Crystals of space group C2/m that contain barium: mean nearest-neighbour distance, band gap and density

We use GPAW with PBEsol to calculate the mean nearest-neighbour distance, band gap and density of 12 crystals of space group C2/m that contain barium. The table shows the results.

```
crystal,mean nearest-neighbour distance (Å),band gap (eV),density (g/cm³)
CsBa,4.480,0.00,2.93
BaAl2Ga2,2.806,0.00,4.87
Ba2Ni5Ge4,2.485,0.00,6.95
BaSi2,2.745,0.00,4.33
BaBiO3,2.258,0.00,7.98
KBaFe4As4,2.506,0.00,6.12
Ba2SrCaLi4Bi4,3.041,0.15,5.96
Ba2LaAg5Te6,2.872,0.73,6.93
Ba3V4Pb3S16,2.321,0.87,4.49
Ba3Nb4Pb3S16,2.416,1.44,4.50
Ba3Ta4Pb3S16,2.419,1.74,5.29
Ba2GeSnF12,2.006,5.27,4.99
```

The density does not follow the mean nearest-neighbour distance in any clear way here. Of all the crystals here, BaBiO3 shows the highest density, at 7.98 g/cm³, while CsBa shows the lowest density, at 2.93 g/cm³. The series Ba3V4Pb3S16 4.49 g/cm³, Ba3Nb4Pb3S16 4.50 g/cm³, Ba3Ta4Pb3S16 5.29 g/cm³ replaces one element by the next one down its group, and each step raises the density.

These calculations cannot tell whether every crystal here can actually be made. Some exist only on paper.